Density, volume per atom and density of states near the Fermi level of crystals that contain titanium

The following table covers 6 crystals that contain titanium and gives their density, volume per atom and density of states near the Fermi level as calculated with PBEsol in SIESTA.

```
crystal       structure  density (g/cm³)  volume per atom (Å³)  DOS within 0.2 eV of the Fermi level (states/eV per atom)
Ti2Co      antifluorite            5.506                 15.55                                                        0.9
Ti2AlC         P6_3/mmc            4.080                 13.71                                                        0.3
TiTaC              P3m1           10.113                 13.18                                                        1.0
TiNbSn2O6        P4/mmm            6.271                 12.56                                                        0.3
TiTaCo6          P4/mmm           10.692                 11.31                                                        1.2
HfTi2CN2           Imm2            8.387                 10.37                                                        0.4
```

A higher density usually goes with a higher density of states near the Fermi level in this set. Compare TiNbSn2O6 and Ti2Co. The density of TiNbSn2O6 is higher, 6.271 g/cm³ against 5.506 g/cm³, yet its density of states near the Fermi level of 0.3 states/eV per atom is lower than the 0.9 states/eV per atom of Ti2Co.